## The band gaps of crystals of three elements

Calculations with r2SCAN0, carried out in the unnamed plane-wave code, give the band gaps of the 10 crystals of three elements listed below. The mean atomic mass follows from the chemical formula alone and is not a result of the calculations.

```
crystal      structure  band gap (eV)  mean atomic mass (u)
TiSnO4          I4_1md            4.6                    38
HfSiO4        I4_1/amd            8.5                    45
HfSnO4          I4_1md            5.5                    60
Cu8Se3O          F-43m            3.5                    63
LiAlTe2          I-42d            4.0                    72
AlAgSe2          P-4m2            2.8                    73
TiPdGe    half-Heusler            1.7                    76
GaAgSe2          P-4m2            1.9                    84
Cs2Pb2O3          R-3m            2.9                   104
TiPtGe    half-Heusler            2.5                   105
```

Of all the entries, HfSiO4 reaches the largest band gap and TiPdGe the smallest band gap, at 8.5 eV and 1.7 eV respectively. Where the band gap is larger, the mean atomic mass is mostly lower. Against this trend, Cs2Pb2O3 has a larger band gap than TiPdGe (2.9 eV and 1.7 eV), but a mean atomic mass that is higher, 104 u as opposed to 76 u.